**Films that contain cobalt: maximum atomic spin moment, work function and mean nearest-neighbour distance**

For 9 films that contain cobalt, the maximum atomic spin moment, work function and mean nearest-neighbour distance given here were calculated with PBEsol, using VASP 6.6.1.

```
crystal          crystal structure                    film  max. spin moment of an atom (μB)  work function (eV)  mean nearest-neighbour distance (Å)
CoW(11-20)                 WC type                   8.1 Å                               0.8                 4.3                                2.465
CoRh(10-10)                   R-3m                   5.3 Å                               1.9                 4.8                                2.459
FeCo2(0001)                  P-3m1                  12.1 Å                               2.4                 5.2                                2.453
CoNiPdPt(110)                 P4mm                   7.5 Å                               2.0                 5.1                                2.520
Fe3CoNiPt(110)                P4mm                   5.6 Å                               3.0                 5.0                                2.426
CaCo2As2(101)                    –  7 Å, As at the surface                               0.0                 4.5                                2.373
Co3Ag2Pd(11-20)                  –  8 Å, Pd at the surface                               1.9                 4.6                                2.441
Fe2Co(001)                    Fmmm                   5.9 Å                               2.6                 4.9                                2.391
Fe2CoNi(110)                  Pmmm                   6.1 Å                               2.7                 5.0                                2.446
```

For most pairs of crystals in the table, the one with the larger work function also has the larger maximum atomic spin moment. The tendency does not hold for FeCo2(0001) and Fe3CoNiPt(110). With a work function of 5.2 eV, FeCo2(0001) exceeds Fe3CoNiPt(110) (5.0 eV) in this respect, but its maximum atomic spin moment of 2.4 μB is smaller than that of Fe3CoNiPt(110), which is 3.0 μB. With 5.2 eV, FeCo2(0001) shows the largest work function of the set, while CoW(11-20), with 4.3 eV, shows the smallest. Separating the 4 crystals that contain iron from the others gives mean work function values of 5.0 eV and 4.7 eV respectively.